Numerical results for crystals of space group Cmmm: density and mean nearest-neighbour distance

The following table holds the density and mean nearest-neighbour distance of 12 crystals of space group Cmmm. The values come from calculations in the unnamed code with PBEsol. The mean atomic mass is taken from the formula, not calculated.

\begin{tabular}{lrrr}
\hline
crystal & mean atomic mass (u) & density (g/cm³) & mean nearest-neighbour distance (Å) \\
\hline
TaNbMo2 & 116.44 & 11.8 & 2.74 \\
NiCu & 61.12 & 9.4 & 2.42 \\
CoNi3Si8 & 38.31 & 5.0 & 2.30 \\
BaSrZr2O6 & 50.34 & 5.9 & 2.21 \\
Hf3MoN4 & 85.93 & 12.9 & 2.21 \\
HfTi2N & 72.06 & 8.3 & 2.10 \\
Nb5B6 & 48.13 & 7.5 & 2.09 \\
BaZn3O4 & 49.68 & 5.4 & 2.08 \\
NbSbO4 & 46.44 & 5.8 & 2.03 \\
MgFeF4 & 26.02 & 3.8 & 2.00 \\
Ti3PbO8 & 39.90 & 5.9 & 1.97 \\
Ge3PbO8 & 46.09 & 7.3 & 1.92 \\
\hline
\end{tabular}

Crystals with a higher mean atomic mass tend to have a higher density. Compared with Ge3PbO8, BaZn3O4 has a higher mean atomic mass (49.68 u against 46.09 u) but a density that is lower (5.4 g/cm³ against 7.3 g/cm³). This pair runs against the tendency. The lower density of BaZn3O4 comes from its larger volume per atom: 15.31 Å³, compared with 10.52 Å³ for Ge3PbO8. This outweighs the heavier atoms of BaZn3O4. A further exception concerns BaSrZr2O6 and Nb5B6: BaSrZr2O6 has the higher mean atomic mass (50.34 u against 48.13 u), yet its density is lower (5.9 g/cm³ against 7.5 g/cm³). BaSrZr2O6 has the heavier atoms, yet it is less dense than Nb5B6. Its atoms take up more room, 14.21 Å³ per atom against 10.63 Å³. Since density is mean atomic mass divided by volume per atom, this accounts for the difference. The density is highest for Hf3MoN4, at 12.9 g/cm³, and lowest for MgFeF4, at 3.8 g/cm³.